Calculated minimum direct gaps of crystals that contain gallium

I run r2SCAN+SOC calculations in VASP 6.6.1 for 8 crystals that contain gallium, and the table shows the resulting minimum direct gaps. The geometries are those relaxed with r2SCAN, a separate step with another method. The mean atomic mass is not a calculated result. It follows from the formula alone.

```
crystal	minimum direct gap (eV)	mean atomic mass (u)
GaAgSe2 (P-4m2)	0.260	83.88
Al3GaSbAs3 (R3m)	0.365	62.15
Ga4SbP3 (P-43m)	0.634	61.70
Ga3Fe (P4_2/mnm)	0.888	66.25
AgGaS2 (P-4m2)	1.097	60.43
Ga2AsP (P-4m2)	1.476	61.34
Ga4AsP3 (P-43m)	1.518	55.84
AlGaO3 (R3c)	4.829	28.94
```

Of all the crystals here, AlGaO3 comes out with the largest minimum direct gap (4.829 eV), while GaAgSe2 has the smallest (0.260 eV). I see a tendency for the mean atomic mass to be lower in crystals whose minimum direct gap is larger. Ga3Fe and Al3GaSbAs3 go against this: Ga3Fe has the larger minimum direct gap (0.888 eV against 0.365 eV), yet its mean atomic mass is higher, 66.25 u against 62.15 u.